Here we have 13 crystals that contain germanium, and the table gives their formation energy and band gap as we calculate them with HSE06 in VASP.

```
crystal                formation energy (eV/atom)  band gap (eV)
BaGeF6 (R-3m)                               -3.25            8.5
Zr2SiGeO8 (I-4m2)                           -3.02            6.5
ZrSiGeSnO8 (I-4m2)                          -2.45            4.8
SrGe2PbO6 (Fm-3m)                           -1.83            1.2
SiGeN2O (Cc)                                -1.23            5.6
TaIrGe (half-Heusler)                       -0.81            1.6
CdCu2GeSe2S2 (C2)                           -0.50            1.3
MgGeAsP (I2_12_12_1)                        -0.37            2.0
Be2SiGeAsP3 (P1)                            -0.36            1.5
Zn4Ge2SnPbAs8 (C2)                          -0.22            0.6
Zn2GePbP4 (I-4)                             -0.14            1.2
Ge4Te3Se (Pm)                               -0.08            0.6
MgGeBi2 (I-42d)                              0.04            0.0
```

If we compare any two crystals, the one with the larger band gap most often has the lower formation energy. Take MgGeAsP and SrGe2PbO6. The band gap of MgGeAsP is larger, 2.0 eV against 1.2 eV, but its formation energy, -0.37 eV/atom, is higher than that of SrGe2PbO6, -1.83 eV/atom. Among these crystals, 4 contain silicon. Their band gap averages 4.6 eV, compared with 1.9 eV for the others.